The table below lists the outward shift of the neighbours, defect formation energy and gap between filled and empty levels of 8 point defects in crystals that contain chlorine, calculated with PBEsol in Quantum ESPRESSO 7.5.

```
crystal    crystal structure                                                                  defect  mean outward shift of neighbours (Å)  defect formation energy (eV)  gap between filled and empty levels (eV)
Mg3H2Cl4              I4/mmm                              Mg vacancy (6-fold site), cell of 35 atoms                                 -0.30                           5.5                                     1.634
K2BrCl                P4/mmm                                     Cl-on-Br antisite, cell of 32 atoms                                 -0.05                          -0.3                                     4.354
BaCl2                   Pnma                                            Ba vacancy, cell of 23 atoms                                 -0.04                           0.9                                     2.294
NaAgBrCl                 R3m                                     Br-on-Cl antisite, cell of 28 atoms                                  0.07                           0.2                                     2.103
NaMnCl3                  R-3                                            Na vacancy, cell of 29 atoms                                  0.08                           3.1                                     0.000
K4NaCl5                 C2/m                               K vacancy (site 2 of 2), cell of 29 atoms                                  0.13                           5.2                                     0.000
K2PdCl4               P4/mmm  Pd vacancy, +0.75% biaxial strain in the (001) plane, cell of 27 atoms                                  0.18                           3.5                                     0.000
Ba2CuClO2               R-3m                                            Cu vacancy, cell of 23 atoms                                  0.30                           1.9                                     0.000
```

There is a broad tendency for a larger gap between filled and empty levels to go with a smaller outward shift of the neighbours. For the Ba vacancy in BaCl2 and the Mg vacancy in Mg3H2Cl4 the pattern is reversed: the Ba vacancy in BaCl2 has the larger gap between filled and empty levels (2.294 eV vs 1.634 eV) but the larger outward shift of the neighbours (-0.04 Å vs -0.30 Å). The energies below are for neutral defects, taking the pure elements as the source and sink of the exchanged atoms.